**Minimum optical phonon frequency, elastic constant C33 and mean nearest-neighbour distance in a set of crystals of two elements**

The following table holds calculated values. It gives the minimum optical phonon frequency, elastic constant C33 and mean nearest-neighbour distance for 13 crystals of two elements. The calculations used SevenNet-0 in SevenNet. The column for mean atomic mass needs no calculation. It is taken from the chemical formula.

| crystal | structure | min. optical phonon at Γ (cm⁻¹) | C33 (GPa) | mean atomic mass (u) | mean nearest-neighbour distance (Å) |
|---|---|---|---|---|---|
| CoMo2 | I4/mcm | 89.2 | 267.03 | 83.6 | 2.4843 |
| Cu2Pt3 | P-3m1 | 64.4 | 253.66 | 142.5 | 2.5395 |
| WN | WC type | 303.3 | 783.16 | 98.9 | 2.2063 |
| Co3Cu | P-6m2 | 44.8 | 250.94 | 60.1 | 2.4907 |
| TiAl | P4/mmm | 210.7 | 152.85 | 37.4 | 2.8289 |
| Ta6Nb | R-3 | 57.0 | 203.72 | 168.4 | 2.8673 |
| Hf8C5 | R-3m | 108.9 | 278.34 | 114.5 | 2.2721 |
| CuAg | WC type | 79.1 | 165.36 | 85.7 | 2.7466 |
| Zr3Au4 | R-3 | 12.3 | 169.83 | 151.7 | 2.8064 |
| LaY | P3m1 | 26.2 | 34.33 | 113.9 | 3.6175 |
| AlAs | wurtzite | 83.0 | 125.58 | 51.0 | 2.4832 |
| Ga2O3 | R-3c | 135.9 | 311.86 | 37.5 | 1.9510 |
| CuIr | WC type | 103.3 | 337.82 | 127.9 | 2.6536 |

The table shows a tendency. The mean nearest-neighbour distance mostly falls as the elastic constant C33 grows. Ta6Nb and AlAs form an exception. Ta6Nb has the higher elastic constant C33 of the two, with 203.72 GPa against 125.58 GPa. Its mean nearest-neighbour distance, however, is larger, with 2.8673 Å against 2.4832 Å. WN has the highest elastic constant C33 in the table, at 783.16 GPa. LaY has the lowest, at 34.33 GPa.